**Table of basal-plane product of resistivity and mean free path and Drude plasma energy for crystals of two elements**

The following table gives the basal-plane product of resistivity and mean free path and Drude plasma energy of 15 crystals of two elements. The values are results of LDA calculations carried out in FLEUR MaX-R8.1. No relaxation was performed at this stage. The structures had already been relaxed with PBEsol. Unlike the other quantities, the mean atomic mass requires no calculation beyond the formula.

| crystal | structure | basal-plane product of resistivity and mean free path (×10⁻¹⁶ Ω m²) | mean atomic mass (u) | Drude plasma energy (eV) |
|---|---|---|---|---|
| AlIn | P4/mmm | 6.2 | 70.9 | 11.827 |
| ZnNi | P4/mmm | 12.9 | 62.0 | 6.439 |
| WC | WC type | 23.0 | 97.9 | 3.357 |
| MoC | WC type | 15.2 | 54.0 | 4.284 |
| AgPt | P4/mmm | 6.7 | 151.5 | 6.926 |
| NbRh | P4/mmm | 5.7 | 97.9 | 7.744 |
| ZrH2 | I4/mmm | 19.8 | 31.1 | 3.746 |
| ZrAl | P4/mmm | 8.4 | 59.1 | 5.379 |
| CuPt | R-3m | 6.5 | 129.3 | 7.101 |
| LiAg | R-3m | 8.0 | 57.4 | 7.744 |
| TiAl | P4/mmm | 8.0 | 37.4 | 4.916 |
| TaAl | P4/mmm | 15.9 | 104.0 | 5.390 |
| CuIr | WC type | 5.9 | 127.9 | 6.062 |
| AgAu | P4/mmm | 9.2 | 152.4 | 8.342 |
| AlCu | WC type | 12.5 | 45.3 | 6.325 |

Sorting the table by Drude plasma energy shows the basal-plane product of resistivity and mean free path decreasing for the most part. AgAu and CuIr do not fit the pattern. With 8.342 eV, AgAu has a higher Drude plasma energy than CuIr with 6.062 eV, yet the basal-plane product of resistivity and mean free path of AgAu (9.2 ×10⁻¹⁶ Ω m²) is larger than that of CuIr (5.9 ×10⁻¹⁶ Ω m²). Another exception is found for ZnNi and TiAl. The Drude plasma energy of ZnNi (6.439 eV) is higher than that of TiAl (4.916 eV), whereas the basal-plane product of resistivity and mean free path of ZnNi, at 12.9 ×10⁻¹⁶ Ω m², is larger than the 8.0 ×10⁻¹⁶ Ω m² obtained for TiAl. The basal-plane product of resistivity and mean free path ranges from 5.7 ×10⁻¹⁶ Ω m² for NbRh to 23.0 ×10⁻¹⁶ Ω m² for WC.